Calculated formation energy, bulk modulus and Debye temperature of crystals that contain zirconium

Each row of the table is one of 13 crystals that contain zirconium. The formation energy, bulk modulus and Debye temperature are given for each. The calculations used PET-OMAD-S and were run in UPET 0.3.1.

\begin{tabular}{lrrrr}
\hline
crystal & structure & formation energy (eV/atom) & bulk modulus (GPa) & elastic Debye temperature (K) \\
\hline
Zr3Hf & Imm2 & 0.000 & 91.3 & 239 \\
ZrHfV2Re2 & Imm2 & -0.328 & 181.5 & 251 \\
ZrHf2N2 & R-3m & -1.637 & 193.5 & 420 \\
Zr2Al3Ga3 & I-4m2 & -0.526 & 97.4 & 444 \\
ZrHf4N5 & I4/m & -1.948 & 262.8 & 510 \\
Zr3Hf5N8 & Cm & -1.958 & 257.2 & 522 \\
Zr2HfSi3N8 & P1 & -1.252 & 149.7 & 536 \\
Zr2Hf2CN3 & C2/m & -1.764 & 241.8 & 550 \\
ZrSi2 & Cmcm & -0.763 & 126.4 & 561 \\
Zr5HfN6 & C2/m & -1.972 & 245.4 & 586 \\
ZrNb3CN3 & Amm2 & -1.251 & 265.6 & 631 \\
Zr2MoC2N & P3m1 & -0.878 & 255.9 & 645 \\
Zr3TiC4 & Pm-3m & -0.867 & 216.2 & 687 \\
\hline
\end{tabular}

Start with the extremes. Zr3Hf has the highest formation energy in the table, at 0.000 eV/atom. Zr5HfN6 has the lowest, at −1.972 eV/atom. A rough rule holds in this set. A higher formation energy tends to come with a lower bulk modulus. Treat it as a tendency only. The trend does not hold for every pair. Compare ZrNb3CN3 with Zr5HfN6. The formation energy of ZrNb3CN3 is −1.251 eV/atom, that of Zr5HfN6 is −1.972 eV/atom. But the bulk modulus of ZrNb3CN3 is higher, at 265.6 GPa against 245.4 GPa. We see the same kind of exception for Zr2MoC2N and ZrHf2N2. The formation energy is higher for Zr2MoC2N (−0.878 eV/atom) than for ZrHf2N2 (−1.637 eV/atom). The bulk modulus does not follow. It is higher for Zr2MoC2N (255.9 GPa) than for ZrHf2N2 (193.5 GPa).